**Calculated minimum direct gap, electron affinity and ionisation energy for films that contain tin**

This table covers 14 films that contain tin. Its columns give the minimum direct gap, electron affinity and ionisation energy. The numbers come from r2SCAN calculations run in the unnamed code. The structures used here were not relaxed with the same method. They were relaxed beforehand with PBEsol.

```
crystal            crystal structure                     film  minimum direct gap (eV)  electron affinity (eV)  ionisation energy (eV)
Zr2AuIrSn2(11-20)                R3m                    4.5 Å                      0.3                   3.913                     4.2
Ge4Sn2Te3Se3(010)                 Cm                   18.8 Å                      0.6                   4.057                     4.5
GeSn3C2(11-20)                  P3m1                    7.5 Å                      0.4                   4.151                     4.6
Si2Ge3Sn(11-20)                 P3m1          8.1 Å, H-capped                      1.4                   3.272                     4.7
SnPb4Se5(11-20)                 R-3m                    4.3 Å                      1.7                   3.166                     4.8
PtSnTe4(110)                    Imma                   11.4 Å                      0.2                   4.801                     5.0
CdSnSb2(11-20)                   R3m                    4.6 Å                      1.0                   4.245                     5.1
SiGeSn(11-20)                   P3m1          4.2 Å, H-capped                      2.2                   2.961                     5.1
Ge3Sn(11-20)                    P3m1          6.2 Å, H-capped                      2.3                   3.082                     5.1
SiGeSn2(11-20)                   R3m          4.2 Å, H-capped                      2.0                   3.193                     5.1
Mg9Zn4Sn2O15(100)                  –  13 Å, Sn at the surface                      1.3                   4.257                     5.2
MgSnAs2(11-20)                   R3m                    6.4 Å                      0.2                   5.054                     5.2
Sn3N4(0001)                   P6_3/m                    5.2 Å                      0.5                   5.536                     5.8
CdSnO3(11-20)                    R-3                   11.0 Å                      1.6                   5.503                     7.1
```

Now compare the minimum direct gap with the electron affinity. Crystals with a larger minimum direct gap mostly have a smaller electron affinity. This is a tendency, not a strict rule. Not every crystal follows this trend. Compare CdSnO3(11-20) with Zr2AuIrSn2(11-20). CdSnO3(11-20) has the larger minimum direct gap of the two, 1.6 eV against 0.3 eV. Yet its electron affinity is larger, 5.503 eV against 3.913 eV. Take the 3 crystals that contain silicon. Their minimum direct gap averages 1.9 eV. The other crystals average 0.9 eV.